Table of band gaps for crystals that contain gallium

For 15 crystals that contain gallium, the table reports the band gaps as calculated with PBE in Quantum ESPRESSO. A separate method, PBEsol, supplies the relaxed crystal structures used here. The mean atomic mass listed here derives from the formula and needs no calculation.

\begin{tabular}{lrr}
\hline
crystal & mean atomic mass (u) & band gap (eV) \\
\hline
YAl2Ga5O12 (R3) & 34.17 & 3.1 \\
AlGaIn2S6 (P1) & 51.87 & 1.5 \\
Ga2CdSe4 (I-4) & 81.11 & 1.5 \\
Ga3AsP2 (Cc) & 57.67 & 1.4 \\
Ga2CdSe4 (Aem2) & 81.11 & 1.0 \\
GaAlP2 (R3m) & 39.66 & 0.7 \\
Zr2GaAuO6 (Pmm2) & 54.51 & 0.7 \\
AlGa5As6 (P3m1) & 68.76 & 0.6 \\
Sc4GaN5 (I4/m) & 31.96 & 0.6 \\
AlGaSbAs (R3m) & 73.35 & 0.4 \\
GaBAs2 (P-4m2) & 57.59 & 0.4 \\
GaInAsP (Pmm2) & 72.61 & 0.3 \\
Ga2CO (P3m1) & 41.86 & 0.0 \\
GaInTeSe (P3m1) & 97.78 & 0.0 \\
Mn3GaN (Pm-3m) & 49.71 & 0.0 \\
\hline
\end{tabular}

The band gap and the mean atomic mass show no clear relation in this table.